Fermi velocity and maximum atomic spin moment of crystals with the Heusler structure

7 crystals with the Heusler structure. Columns: Fermi velocity and maximum atomic spin moment. Values calculated with LDA, run in FLEUR. Relaxation was done separately, with PBEsol. Mean atomic mass is not a calculated result. It follows from the formula.

```
crystal	mean Fermi velocity (×10⁵ m/s)	max. spin moment of an atom (μB)	mean atomic mass (u)
MnNi2Sb	4.5	3.3	73.52
MnRh2Sn	3.8	3.6	94.87
MnRh2Si	3.5	3.4	72.21
FeCo2Si	2.1	2.5	50.45
CrCo2Ge	1.6	1.9	60.62
CrAlFe2	1.3	0.0	47.67
LaCeMg2	0.9	0.8	81.91
```

Where the maximum atomic spin moment is larger, the Fermi velocity is mostly higher too. Counterexample: maximum atomic spin moment of MnRh2Sn is larger than that of MnNi2Sb (3.6 μB, 3.3 μB), yet the Fermi velocity of MnRh2Sn is lower (3.8 ×10⁵ m/s, 4.5 ×10⁵ m/s). Averaged over the 3 crystals that contain manganese, the maximum atomic spin moment is 3.4 μB. Over the rest it is 1.3 μB. MnRh2Sn has the largest maximum atomic spin moment in the table, 3.6 μB. CrAlFe2 has the smallest, 0.0 μB.